Results: density and volume per atom for crystals of space group P4/mmm

For 15 crystals of space group P4/mmm I calculated the density and volume per atom with PBEsol, using GPAW 26.7.0. The results are in the table. The mean atomic mass needs no calculation beyond the formula itself.

| crystal | density (g/cm³) | mean atomic mass (u) | volume per atom (Å³) |
|---|---|---|---|
| TaCo6W | 13.04 | 89.8 | 11.434 |
| AlGaCo2 | 7.75 | 53.6 | 11.492 |
| Al4Co2NiPt | 8.15 | 59.9 | 12.211 |
| Nb8N5 | 8.39 | 62.6 | 12.377 |
| Hf2Fe4SnC | 11.50 | 88.9 | 12.840 |
| KFeF3 | 3.68 | 30.4 | 13.717 |
| Li2TiNb | 4.27 | 38.7 | 15.050 |
| Al4CuIr | 6.05 | 60.6 | 16.649 |
| InCu | 8.89 | 89.2 | 16.658 |
| La2Ga8Co | 7.03 | 81.3 | 19.208 |
| Ca2SeO | 3.58 | 43.8 | 20.280 |
| MgHgTeSe | 7.33 | 107.9 | 24.421 |
| Sr2CaPbO | 5.73 | 87.7 | 25.400 |
| K2CdHgCl6 | 3.59 | 60.4 | 27.944 |
| Cs2LiSbCl6 | 3.54 | 60.7 | 28.510 |

Of all entries, Cs2LiSbCl6 comes out with the largest volume per atom (28.510 Å³). The smallest volume per atom is that of TaCo6W, at 11.434 Å³. Sorting by volume per atom roughly reverses the order by density, since larger volumes per atom tend to come with lower densities. I note MgHgTeSe against KFeF3 as an exception: the volume per atom is 24.421 Å³ vs. 13.717 Å³, so the volume per atom of MgHgTeSe is larger, while its density, 7.33 g/cm³, is higher than the 3.68 g/cm³ I get for KFeF3. Why MgHgTeSe is denser than KFeF3 despite its larger volume per atom: its atoms are heavier on average (107.9 u against 30.4 u). As density is mean atomic mass over volume per atom, this is the whole explanation. Whether every crystal here can actually be made is not something these calculations show. Some are only known on paper.